## Table of band gap and surface energy for films with (001) faces that contain oxygen

Calculated band gap and surface energy for 12 films with (001) faces that contain oxygen. Method LDA, program CP2K.

```
crystal        crystal structure    film  band gap (eV)  surface energy (J/m²)
CaMoO4(001)               I4_1/a   5.7 Å          3.511                    0.7
CdO(001)               rock salt   4.7 Å          0.000                    0.9
SnSO(001)                  P2_13  11.5 Å          0.941                    0.9
SnO2(001)                  Fd-3m  11.2 Å          1.119                    1.1
MgO(001)               rock salt  10.4 Å          3.991                    1.2
ZrTiO4(001)                 P2/c   7.7 Å          2.372                    1.3
TiO2(001)               I4_1/amd  12.1 Å          1.304                    1.4
MgSiO3(001)                 Pnma   4.7 Å          3.409                    1.6
Al2Ge2O7(001)               C2/c   4.6 Å          3.476                    1.7
ZrSO(001)                  P2_13  11.3 Å          1.815                    1.8
VO2(001)                  rutile   4.2 Å          0.000                    2.0
GeO2(001)                 rutile   7.2 Å          0.716                    2.6
```

Band gap is almost the same for CaMoO4(001) and Al2Ge2O7(001), 3.511 eV and 3.476 eV. Surface energy differs clearly: 0.7 J/m² and 1.7 J/m². The table gives no clear link between band gap and surface energy.